### Lattice parameter a and Fermi velocity in a set of crystals of the NiAs type

The lattice parameter a and Fermi velocity shown here for 8 crystals of the NiAs type were obtained by calculation, with r2SCAN as the method and VASP 6.6.1 as the program. The mean atomic mass is not a calculated result. It follows directly from the formula.

```
crystal  mean atomic mass (u)  a (Å)  mean Fermi velocity (×10⁵ m/s)
CdRh                    107.7   4.38                            5.56
MoSb                    108.9   4.34                            3.90
RhSn                    110.8   3.91                            8.09
CoTe                     93.3   3.86                            3.57
RuAs                     88.0   3.63                            4.79
MoAs                     85.4   3.35                            5.44
RuSi                     64.6   3.32                            2.37
TiO                      31.9   2.77                            3.62
```

As a rule, though not a strict one, the crystals with a higher mean atomic mass are also those with a larger lattice parameter a. One exception is RhSn compared with CdRh. Although the mean atomic mass of RhSn is higher, at 110.8 u against 107.7 u, its lattice parameter a of 3.91 Å is smaller than the 4.38 Å of CdRh. The largest lattice parameter a in the table belongs to CdRh, at 4.38 Å, and the smallest to TiO, at 2.77 Å.